### Density and volume per atom computed for crystals of space group P-1

The table lists the density and volume per atom of 9 crystals of space group P-1, calculated with MACE-MPA-0+D3(BJ) in MACE. The column for mean atomic mass comes from the formula, not from the calculations.

| crystal | mean atomic mass (u) | density (g/cm³) | volume per atom (Å³) |
|---|---|---|---|
| CsSb2Se4 | 98.90 | 5.369 | 30.591 |
| As2S3 | 49.20 | 3.393 | 24.082 |
| In2Ge4O11 | 40.95 | 4.122 | 16.495 |
| NbAsO4 | 38.64 | 4.672 | 13.733 |
| HfSi2GeO8 | 36.27 | 6.482 | 9.292 |
| MgMoH2O5 | 22.47 | 3.075 | 12.137 |
| Al2Si4O11 | 20.13 | 2.541 | 13.157 |
| AsP2H5O10 | 16.77 | 2.807 | 9.921 |
| H5C9SClO | 11.57 | 1.631 | 11.775 |

The density is highest for HfSi2GeO8, at 6.482 g/cm³, and lowest for H5C9SClO, at 1.631 g/cm³. Crystals with a higher density mostly have a higher mean atomic mass as well. HfSi2GeO8 and As2S3 go against this tendency. HfSi2GeO8 has the higher density (6.482 g/cm³ against 3.393 g/cm³), yet its mean atomic mass is lower: 36.27 u against 49.20 u. Density is mean atomic mass over volume per atom. The atoms of As2S3 are heavier than those of HfSi2GeO8, but the volume per atom of 24.082 Å³ against 9.292 Å³ is larger by more, so As2S3 is less dense. Averaged over the 3 crystals that contain hydrogen, the density is 2.504 g/cm³. For the rest it is 4.430 g/cm³.